## Calculated density of states near the Fermi level and maximum atomic spin moment for point defects in crystals that contain oxygen

The table lists the density of states near the Fermi level and maximum atomic spin moment of 8 point defects in crystals that contain oxygen, all calculated with LDA in VASP 6.6.1. All structures here are relaxed beforehand with PBEsol.

```
crystal      crystal structure                                      defect  DOS within 0.4 eV of the Fermi level (states/eV per atom)  max. spin moment of an atom (μB)
LiOsO3                    R-3c                  Ni-doped, cell of 40 atoms                                                      0.646                              0.00
TaVO4                     Cmmm                                      25% Cl                                                      0.539                              2.09
ScMnAsO                 P4/nmm                  Hf-doped, cell of 32 atoms                                                      0.413                              1.57
Ba3SrCo4O12                 Pm                                      25% Fe                                                      0.398                              1.88
Al2Co3GeO8                Imm2  Co vacancy (4-fold site), cell of 27 atoms                                                      0.395                              2.23
NiAg2O2                   R-3m                                       25% N                                                      0.368                              0.24
KLaTaFeO6                 P4mm                                     16.7% N                                                      0.322                              2.62
Mg6ZnCrO8               P4/mmm           Li interstitial, cell of 33 atoms                                                      0.116                              3.33
```

Crystals with a larger maximum atomic spin moment mostly have a lower density of states near the Fermi level. The tendency fails for TaVO4 with 25% Cl against NiAg2O2 with 25% N: the maximum atomic spin moment of TaVO4 with 25% Cl is larger (2.09 μB versus 0.24 μB), and still its density of states near the Fermi level is higher (0.539 states/eV per atom versus 0.368 states/eV per atom). The density of states near the Fermi level ranges from 0.116 states/eV per atom for the Li interstitial in Mg6ZnCrO8 to 0.646 states/eV per atom for Ni-doped LiOsO3.